Minimum direct gaps of crystals that contain cadmium

For this part of the report we calculated the minimum direct gaps of 10 crystals that contain cadmium using HSE06@PBE in GPAW, and the results are collected in the table. The geometries were relaxed first, using PBEsol, and then kept fixed for these calculations. Only the mean atomic mass is not a calculated result here. It follows from the formula alone.

| crystal | mean atomic mass (u) | minimum direct gap (eV) |
|---|---|---|
| Cd6TeSe3S2 (P31m) | 91.92 | 1.655 |
| CsCdAs3O6 (R3) | 51.46 | 3.934 |
| CdGeO3 (R-3c) | 46.61 | 2.692 |
| RbKCd2F6 (P4/mmm) | 46.34 | 6.706 |
| Ba2CdHgO4 (Pmn2_1) | 81.46 | 1.860 |
| Rb2CdSe2O6 (R-3m) | 48.84 | 5.692 |
| CdMoSiO6 (P312) | 36.94 | 3.977 |
| Cd2HgSe2S (Imm2) | 102.57 | 1.002 |
| Cd4HgS5 (Cm) | 81.05 | 1.647 |
| Na3Li3CdBr8 (C2/m) | 56.10 | 4.503 |

In general, the minimum direct gap goes down as the mean atomic mass goes up, although not in every case. Na3Li3CdBr8 and CdGeO3 depart from this pattern. The mean atomic mass is higher for Na3Li3CdBr8 (56.10 u) than for CdGeO3 (46.61 u), yet the minimum direct gap of Na3Li3CdBr8, at 4.503 eV, is larger than the 2.692 eV found for CdGeO3. Rb2CdSe2O6 and CdMoSiO6 also break the pattern: Rb2CdSe2O6 has the higher mean atomic mass (48.84 u against 36.94 u), yet its minimum direct gap of 5.692 eV is larger than the 3.977 eV of CdMoSiO6. The largest minimum direct gap we found belongs to RbKCd2F6, at 6.706 eV. The smallest belongs to Cd2HgSe2S, at 1.002 eV. On average, the minimum direct gap is 1.435 eV for the 3 crystals that contain sulfur and 4.195 eV for the rest. CdGeO3 and RbKCd2F6 have nearly the same mean atomic mass (46.61 u and 46.34 u), but their minimum direct gaps are clearly different (2.692 eV and 6.706 eV).